With VASP, the surface energy and mean nearest-neighbour distance were computed at the PBE level for 8 films with (110) faces, which are collected in the following table.

\begin{tabular}{lrrrr}
\hline
crystal & crystal structure & film & surface energy (J/m²) & mean nearest-neighbour distance (Å) \\
\hline
VNi2(110) & Immm & 10.3 Å & 2.22 & 2.46 \\
Nb3ZnNi(110) & I4mm & 9.3 Å & 1.81 & 2.63 \\
HfCo(110) & CsCl type & 11.2 Å & 1.72 & 2.64 \\
MgSnP2(110) & I-42d & 4.2 Å & 0.56 & 2.45 \\
AlSb(110) & zinc blende & 11.0 Å & 0.55 & 2.68 \\
CdAuSb(110) & half-Heusler & 9.4 Å & 0.44 & 2.83 \\
MgPb(110) & P4/mmm & 15.7 Å & 0.44 & 3.20 \\
Na3Sb(110) & Fm-3m & 8.0 Å & 0.40 & 3.13 \\
\hline
\end{tabular}

A tendency is seen for the mean nearest-neighbour distance to be smaller where the surface energy is higher. One deviation is found for Nb3ZnNi(110) and MgSnP2(110). The surface energy is 1.81 J/m² for Nb3ZnNi(110) and 0.56 J/m² for MgSnP2(110), while the mean nearest-neighbour distance is 2.63 Å and 2.45 Å, so the mean nearest-neighbour distance of Nb3ZnNi(110) is larger despite its higher surface energy. When the table is divided into the 3 crystals that contain antimony and the rest, mean values of the surface energy of 0.46 J/m² and 1.35 J/m² are found. Of all entries, VNi2(110) has the highest surface energy, at 2.22 J/m², and Na3Sb(110) the lowest, at 0.40 J/m².